**A table of density of states near the Fermi level and work function for films that contain bismuth**

This table gives calculated density of states near the Fermi level and work function for 16 films that contain bismuth. The calculations used PBE and were run in GPAW. Before the calculations, each structure was relaxed with PBEsol.

```
crystal            crystal structure                     film  DOS within 0.2 eV of the Fermi level (states/eV per atom)  work function (eV)
Mg3Cd2Bi5(11-20)                   –   9 Å, Cd at the surface                                                      0.298                3.81
Ba2BiSb2(001)                   Immm                    5.0 Å                                                      0.713                1.66
MgBi(11-20)                        –   9 Å, Mg at the surface                                                      0.355                3.61
CuBi(11-20)                NiAs type                    8.7 Å                                                      0.344                4.17
MnGaFeBi(100)                 Pmn2_1                    6.2 Å                                                      0.697                4.17
Au3Bi(100)                      Pmmn                    9.1 Å                                                      0.369                4.61
PbBi(110)                     P4/mmm                    4.9 Å                                                      0.447                3.35
PtBi2(100)                    I4/mmm                    8.5 Å                                                      0.480                4.34
Pt2BiAs3(001)                      –  11 Å, Bi at the surface                                                      0.487                3.81
BiAs(100)                          –  11 Å, As at the surface                                                      0.131                4.05
LaFe2BiP(101)                      –   7 Å, Bi at the surface                                                      0.633                4.27
CuAuBi(100)                   P4/nmm                   10.5 Å                                                      0.361                4.14
Zr2GaBi(010)                    Amm2                    7.8 Å                                                      1.052                3.87
ScBi(001)                  rock salt                   18.0 Å                                                      0.195                4.14
InAu2SnBi2(11-20)                R3m                    9.4 Å                                                      0.501                4.09
Mg3Zn2Bi5(11-20)                   –   9 Å, Zn at the surface                                                      0.315                3.94
```

The work function and the density of states near the Fermi level show no clear relation in this table. Au3Bi(100) has the largest work function in the table, at 4.61 eV. Ba2BiSb2(001) has the smallest work function, at 1.66 eV.